Tin-doped crystals and their maximum atomic spin moment and substitution energy

The table contains 15 tin-doped crystals. For each crystal it shows the maximum atomic spin moment and substitution energy, calculated with PBE in VASP.

\begin{tabular}{lrrrr}
\hline
crystal & crystal structure & defect & max. spin moment of an atom (μB) & substitution energy (eV) \\
\hline
MnIn2FeO6 & P-6m2 & Sn-doped, cell of 30 atoms & 3.9 & 0.2 \\
CrSb2 & Pnnm & Sn-doped, cell of 24 atoms & 3.0 & 0.3 \\
Cr4AlCuS8 & F-43m & Sn-doped, cell of 28 atoms & 2.9 & 1.4 \\
CrH2 & fluorite & Sn-doped, cell of 24 atoms & 2.8 & 2.7 \\
Hf2TiVN4 & P2/m & Sn-doped, cell of 32 atoms & 1.6 & 5.3 \\
Ga2NiS4 & – & Sn-doped, sheet, cell of 28 atoms & 1.2 & 1.8 \\
MgNi4S8 & R-3m & Sn-doped, cell of 26 atoms & 1.1 & 0.2 \\
FeSb3 & Im-3 & Sn-doped, cell of 32 atoms & 1.0 & 0.4 \\
AlFe & CsCl type & Sn-doped, cell of 32 atoms & 0.9 & 1.4 \\
Ti2Br3Cl3 & – & Sn-doped, sheet, cell of 32 atoms & 0.9 & 1.7 \\
FeReAs & P-62m & Sn-doped, cell of 27 atoms & 0.5 & 2.0 \\
Al2O3 & R-3c & Sn-doped, cell of 40 atoms & 0.4 & 7.0 \\
Sc2AlGaO6 & R3 & Sn-doped, cell of 40 atoms & 0.3 & 2.5 \\
GaRu3 & P6\_3/mmc & Sn-doped, cell of 24 atoms & 0.3 & 0.8 \\
LiCoO2 & R-3m & Sn-doped, +2\% biaxial strain in the (0001) plane, cell of 52 atoms & 0.1 & 0.2 \\
\hline
\end{tabular}

The largest maximum atomic spin moment in the table belongs to Sn-doped MnIn2FeO6 (3.9 μB), and the smallest to Sn-doped LiCoO2 (0.1 μB). The substitution energy does not follow the maximum atomic spin moment in any clear way for these crystals. Averaged over the 3 crystals that contain chromium, the maximum atomic spin moment is 2.9 μB. Averaged over the rest, it is 1.0 μB. Defect energies in this section are for neutral defects, with atoms exchanged with the pure elements.